**Table of band gap and effective hole mass for crystals that contain tin**

In the table, 6 crystals that contain tin are listed together with their band gap and effective hole mass, obtained from SCAN calculations performed in VASP 6.6.1. All structures were relaxed beforehand with PBE+D3(BJ), and these geometries were kept for the present calculations.

```json
[
  {"crystal": "CdSnO2", "structure": "P4mm", "band gap (eV)": 0.69, "hole mass (mₑ)": 0.704},
  {"crystal": "SnO", "structure": "Cmc2_1", "band gap (eV)": 1.45, "hole mass (mₑ)": 0.879},
  {"crystal": "MgSnO2", "structure": "Amm2", "band gap (eV)": 0.92, "hole mass (mₑ)": 0.613},
  {"crystal": "Sn2BrN", "structure": "Pmn2_1", "band gap (eV)": 0.35, "hole mass (mₑ)": 0.778},
  {"crystal": "ZnSnO2", "structure": "P4mm", "band gap (eV)": 1.70, "hole mass (mₑ)": 1.019},
  {"crystal": "Pt2SnSe3S3", "structure": "Cm", "band gap (eV)": 0.34, "hole mass (mₑ)": 0.436}
]
```

The smallest effective hole mass was calculated for Pt2SnSe3S3, 0.436 mₑ, whereas ZnSnO2 reaches the largest effective hole mass in the set, 1.019 mₑ. In general, the effective hole mass is larger where the band gap is larger. Compare MgSnO2 and Sn2BrN: the band gap is larger for MgSnO2 (0.92 eV against 0.35 eV), whereas the effective hole mass of MgSnO2 is smaller (0.613 mₑ against 0.778 mₑ). This does not follow the tendency.